**Results for crystals that contain barium: density of states near the Fermi level and mean nearest-neighbour distance**

This table holds calculated density of states near the Fermi level and mean nearest-neighbour distance for 7 crystals that contain barium. The method was PBE, run in VASP. The column of mean atomic mass is not output of the calculations. It is taken from the formula.

| crystal | DOS within 0.2 eV of the Fermi level (states/eV per atom) | mean nearest-neighbour distance (Å) | mean atomic mass (u) |
|---|---|---|---|
| Ba2TiRuO6 (C2/m) | 0.28 | 2.143 | 52 |
| Ba2CdGeO5 (Pmm2) | 0.16 | 2.138 | 60 |
| BaSrIrO4 (I4mm) | 0.56 | 2.193 | 69 |
| BaCaCu2Se4 (P4/mmm) | 0.31 | 2.662 | 78 |
| BaGa5 (P6/mmm) | 0.50 | 2.894 | 81 |
| BaSrAs (I4/mmm) | 0.45 | 3.224 | 100 |
| BaRu2Bi2 (I4/mmm) | 0.40 | 2.887 | 151 |

Crystals with a larger mean nearest-neighbour distance mostly have a higher mean atomic mass as well. Check Ba2TiRuO6 and Ba2CdGeO5 for yourself. Ba2TiRuO6 has the larger mean nearest-neighbour distance (2.143 Å, against 2.138 Å for Ba2CdGeO5), yet its mean atomic mass (52 u) is lower than that of Ba2CdGeO5 (60 u).